## Calculated change in volume per atom, substitution energy and density of states near the Fermi level of phosphorus-doped crystals

The table lists the change in volume per atom, substitution energy and density of states near the Fermi level of 10 phosphorus-doped crystals, which we calculate with PBE in VASP.

| crystal | crystal structure | defect | change in volume (%) | substitution energy (eV) | DOS within 0.4 eV of the Fermi level (states/eV per atom) |
|---|---|---|---|---|---|
| TiIrO4 | Pmmm | P-doped, cell of 24 atoms | 5.752 | 5.6 | 0.328 |
| TiN | rock salt | P-doped, cell of 32 atoms | 3.935 | 3.9 | 0.445 |
| Ti2N | I4_1/amd | P-doped, cell of 30 atoms | 3.995 | 3.4 | 0.540 |
| HfN | rock salt | P-doped, cell of 32 atoms | 3.411 | 3.3 | 0.301 |
| Ta4C3 | R3m | P-doped, cell of 28 atoms | 2.889 | 2.0 | 0.327 |
| Nb3AlCN3 | Pmm2 | P-doped, cell of 32 atoms | 3.473 | 1.5 | 0.361 |
| Ti2CS | P6_3/mmc | P-doped, cell of 32 atoms | 3.128 | 0.7 | 0.346 |
| Ta5AuS | F-43m | P-doped, cell of 28 atoms | 0.235 | 0.0 | 0.585 |
| ZrAs2 | Pnma | P-doped, cell of 24 atoms | -0.729 | -0.1 | 0.190 |
| TiAl3C3 | P6_3/mmc | P-doped, cell of 42 atoms | 2.564 | -0.1 | 0.240 |

In most cases a higher substitution energy comes with a larger change in volume per atom. A comparison of P-doped TiN and P-doped Ti2N runs against this tendency. P-doped TiN has the higher substitution energy of the two (3.9 eV against 3.4 eV), while its change in volume per atom (3.935 %) is smaller than that of P-doped Ti2N (3.995 %).

The protocol considers neutral defects only and references their energies to the pure elements for the exchanged atoms.